Summary of mean nearest-neighbour distance, effective electron mass and effective hole mass for crystals of space group P3m1

Calculated values of mean nearest-neighbour distance, effective electron mass and effective hole mass are given below for 15 crystals of space group P3m1. All calculations used PBEsol+D3 and were run in SIESTA.

```
crystal     mean nearest-neighbour distance (Å)  electron mass (mₑ)  hole mass (mₑ)
AlGa2Sb3                                  2.649                0.03             0.1
AlGa2As3                                  2.452                0.05             0.1
Ga2In2Se3S                                2.536                0.09             0.1
Al2InAs3                                  2.482                0.07             0.2
Zn2TeSe                                   2.493                0.10             0.2
MgCd2Te3                                  2.779                0.10             0.2
Al3SbAsP                                  2.450                0.33             0.2
Al2SbP                                    2.452                0.16             0.3
MgCd2Se3                                  2.588                0.10             0.3
GaAlP2                                    2.362                0.27             0.3
MgCd2S3                                   2.474                0.17             0.4
Ga3AlN4                                   1.923                0.20             0.5
Al2CS                                     2.038                0.37             0.5
MgZn3O4                                   1.965                0.21             0.7
Mg2Zn3CdO6                                2.131                0.25             1.1
```

Crystals whose effective electron mass is larger mostly show a smaller mean nearest-neighbour distance. This does not hold for every pair. MgCd2Te3 has the larger effective electron mass (0.10 mₑ against 0.05 mₑ for AlGa2As3), yet its mean nearest-neighbour distance is larger: 2.779 Å against 2.452 Å. The comparison of Al3SbAsP with Ga3AlN4 also runs counter to the pattern. The effective electron mass is larger for Al3SbAsP (0.33 mₑ against 0.20 mₑ), whereas the mean nearest-neighbour distance of Al3SbAsP is larger (2.450 Å against 1.923 Å). MgCd2Te3 shows the largest mean nearest-neighbour distance in the table, at 2.779 Å, whilst Ga3AlN4 shows the smallest, at 1.923 Å. In the series MgCd2S3 2.474 Å, MgCd2Se3 2.588 Å, MgCd2Te3 2.779 Å, one element is replaced by the next one down its group, and the mean nearest-neighbour distance increases every time.